For 9 crystals that contain cobalt, we compute the densities of states near the Fermi level with rev-vdW-DF2, using VASP 6.6.1, and collect the results in the table below. The crystal structures come from an earlier relaxation with PBEsol. The mean atomic mass does not come from the calculations. It follows directly from the chemical formula.

\begin{tabular}{lrrr}
\hline
crystal & structure & mean atomic mass (u) & DOS within 0.2 eV of the Fermi level (states/eV per atom) \\
\hline
LaCo5 & P6/mmm & 72 & 1.6 \\
Co7Pd & Fmmm & 65 & 1.1 \\
CoCu & C2/m & 61 & 0.9 \\
Fe2CoNi3Pd2 & C2/m & 70 & 0.8 \\
Li2Mg4CoAu & R-3m & 46 & 0.5 \\
CaMnCoP2 & I-4m2 & 43 & 0.4 \\
CoSi2 & fluorite & 38 & 0.3 \\
CoNiSiGe & Pmc2\_1 & 55 & 0.3 \\
CoNiSi2 & Pmc2\_1 & 43 & 0.3 \\
\hline
\end{tabular}

- The mean density of states near the Fermi level is 0.3 states/eV per atom for the 3 crystals that contain silicon, compared with 0.9 states/eV per atom for the rest of the table.
- The mean atomic mass and the density of states near the Fermi level mostly rise together: a higher mean atomic mass usually comes with a higher density of states near the Fermi level.
- The trend breaks for CoNiSiGe and CaMnCoP2. Although the mean atomic mass of CoNiSiGe is higher (55 u, compared with 43 u for CaMnCoP2), the density of states near the Fermi level of CoNiSiGe is lower (0.3 states/eV per atom, compared with 0.4 states/eV per atom).